Density, Poisson's ratio, elastic constant C44 and elastic constant C13 across crystals that contain zinc

Here you will find 8 crystals that contain zinc, each with its density, Poisson's ratio, elastic constant C44 and elastic constant C13 as calculated in SevenNet at the SevenNet-l3i5+D3(BJ) level.

| crystal | density (g/cm³) | Poisson's ratio | C44 (GPa) | C13 (GPa) |
|---|---|---|---|---|
| ZrTiZn2O6 (R3) | 5.462 | 0.346 | 60.7 | 130.4 |
| HfZn2GeO6 (R3) | 7.436 | 0.313 | 84.6 | 133.7 |
| HfTiZn2O6 (R3) | 6.861 | 0.335 | 67.6 | 133.2 |
| Zn2AlIn3O8 (R-3m) | 6.132 | 0.322 | 59.8 | 105.2 |
| HfZn2PbO6 (R3) | 8.419 | 0.336 | 50.7 | 106.5 |
| HfZn2SiO6 (R3) | 7.139 | 0.305 | 99.6 | 145.5 |
| HfZn2SnO6 (R3) | 7.498 | 0.319 | 69.0 | 118.2 |
| Zn2PI (R3m) | 4.850 | 0.339 | 6.1 | 14.7 |

The highest Poisson's ratio belongs to ZrTiZn2O6, and the lowest to HfZn2SiO6. As a rule, the elastic constant C44 goes down as the Poisson's ratio goes up, though not in every case. ZrTiZn2O6 does not fit this tendency. Its Poisson's ratio is higher than that of HfZn2PbO6 (0.346 against 0.336), yet its elastic constant C44 is higher (60.7 GPa against 50.7 GPa). In the series HfZn2SiO6 0.305, HfZn2GeO6 0.313, HfZn2SnO6 0.319, HfZn2PbO6 0.336, only one element changes, moving down its group, and the Poisson's ratio goes up at every step.